Calculated formation energy, density and volume per atom of crystals that contain antimony

Below are the formation energy, density and volume per atom of 11 crystals that contain antimony. They were calculated with PBE. The program was VASP. The mean atomic mass is fixed by the composition. It was not calculated.

```
crystal,formation energy (eV/atom),density (g/cm³),volume per atom (Å³),mean atomic mass (u)
Ba3SrSb2 (Immm),-0.8669,4.770,43.117,124
ZrCoSb (half-Heusler),-0.7641,7.970,18.884,91
La2CuIrSb4 (P-4m2),-0.6867,8.290,25.554,128
CsK3Cd2Hg2Sb4 (Pm),-0.3832,4.980,37.878,114
Al2Ga3Sb3As2 (R3m),-0.2489,4.731,27.315,78
Ga2In2SbAs3 (Amm2),-0.2145,5.257,28.256,89
AlGa5InSb7 (R3m),-0.1461,5.147,30.941,96
AlGaTl4Sb6 (Pm),0.0562,6.348,35.853,137
AlGaBSb3 (C222_1),0.0985,5.102,25.648,79
AlB5Sb6 (P3m1),0.3831,5.603,20.043,68
CoAg2Sb (Heusler),0.4634,9.112,18.060,99
```

The largest volume per atom belongs to Ba3SrSb2. The smallest volume per atom belongs to CoAg2Sb. As a rule, a larger volume per atom goes with a lower density in this table. AlGaTl4Sb6 and AlGaBSb3 go against this tendency. The volume per atom of AlGaTl4Sb6 is larger, at 35.853 Å³ against 25.648 Å³. Yet its density is higher, at 6.348 g/cm³ against 5.102 g/cm³. For AlGaTl4Sb6, the mean atomic mass is 137 u. For AlGaBSb3, it is 79 u. This gap in mass makes AlGaTl4Sb6 denser, even with its larger volume per atom. Density is simply mean atomic mass over volume per atom. Another counterexample involves CsK3Cd2Hg2Sb4 and Al2Ga3Sb3As2. Of the two, CsK3Cd2Hg2Sb4 has the larger volume per atom: 37.878 Å³, while Al2Ga3Sb3As2 has 27.315 Å³. Still, CsK3Cd2Hg2Sb4 has a density of 4.980 g/cm³, which is higher than the 4.731 g/cm³ of Al2Ga3Sb3As2. The higher density of CsK3Cd2Hg2Sb4 comes from its heavier atoms. Their mean mass is 114 u, against 78 u for Al2Ga3Sb3As2. This holds although CsK3Cd2Hg2Sb4 has the larger volume per atom. Density is the ratio of mean atomic mass to volume per atom. In volume per atom, La2CuIrSb4 and AlGaBSb3 hardly differ (25.554 Å³ and 25.648 Å³). In density they differ clearly (8.290 g/cm³ and 5.102 g/cm³).